## Crystals of space group P3m1: density, elastic constant C33 and elastic constant C44

The table lists the density, elastic constant C33 and elastic constant C44 of 20 crystals of space group P3m1. All values were calculated with PET-MAD-S 1.6+D3(BJ) in UPET.

| crystal | density (g/cm³) | C33 (GPa) | C44 (GPa) |
|---|---|---|---|
| Ca2BrCl3 | 2.58 | 20.3 | 5.8 |
| Mg3CdSeS3 | 3.14 | 92.5 | 16.6 |
| Mg3SbP | 3.38 | 89.4 | 24.2 |
| Al3Sb2As | 4.12 | 115.8 | 28.4 |
| Zn3CdBr2Cl6 | 4.13 | 27.0 | 6.6 |
| MgZnAsI | 4.25 | 40.6 | 4.5 |
| Zn2PBr | 4.34 | 52.2 | 7.7 |
| MgGeN2 | 4.39 | 318.5 | 66.1 |
| MgBeHgS3 | 4.46 | 150.6 | 16.0 |
| GaBPN | 4.48 | 431.3 | 76.4 |
| MgZnHgS3 | 4.79 | 114.8 | 16.5 |
| AlGa2InSe4 | 4.85 | 46.4 | 10.3 |
| Ga8Se7S | 4.95 | 43.0 | 9.7 |
| Ga3As2P | 5.00 | 146.6 | 38.5 |
| AlGa4InAs6 | 5.15 | 143.5 | 30.1 |
| Zr2HfSe3S3 | 5.36 | 39.5 | 9.4 |
| GaIn3TeSe3 | 5.49 | 38.7 | 8.7 |
| Ga2InSbAs2 | 5.55 | 120.2 | 27.4 |
| Ga3InSb4 | 5.63 | 104.4 | 22.0 |
| Hg2TeS | 7.73 | 83.5 | 10.7 |

The density is highest for Hg2TeS (7.73 g/cm³). It is lowest for Ca2BrCl3 (2.58 g/cm³). In this table, knowing the density of a crystal tells us little about its elastic constant C44. MgGeN2 and MgBeHgS3 are a useful pair. They share nearly the same density (4.39 g/cm³ and 4.46 g/cm³). Yet their elastic constant C44 is clearly different (66.1 GPa and 16.0 GPa).